**Crystals of space group P3m1 that contain selenium: effective hole mass and effective electron mass**

I ran r2SCAN calculations in GPAW 26.7.0 on 9 crystals of space group P3m1 that contain selenium, and the table below collects their effective hole mass and effective electron mass. I used structures that had already been relaxed with PBEsol. Mean atomic masses come from the chemical formulas and are not part of the computed results.

```
crystal,mean atomic mass (u),hole mass (mₑ),electron mass (mₑ)
Pb4TeSeS2,137,0.43,0.237
Mg2HgTe2Se,97,0.25,0.122
Zn2CdHgSe4,95,0.23,0.079
Zn2Hg2SeS3,88,0.26,0.094
Cd4SeS3,78,0.38,0.139
MgCd3Se2S2,73,0.44,0.160
BeCd3Se2S2,71,0.42,0.166
BeCd3SeS3,65,0.50,0.182
MgZnSe2,62,0.41,0.163
```

I see a tendency for a larger effective electron mass to go with a larger effective hole mass. It is not without exceptions. Compare BeCd3Se2S2 with MgCd3Se2S2: BeCd3Se2S2 has the larger effective electron mass (0.166 mₑ versus 0.160 mₑ), but an effective hole mass (0.42 mₑ) that is smaller than that of MgCd3Se2S2 (0.44 mₑ). The largest effective hole mass in the table belongs to BeCd3SeS3, at 0.50 mₑ, and the smallest to Zn2CdHgSe4, at 0.23 mₑ.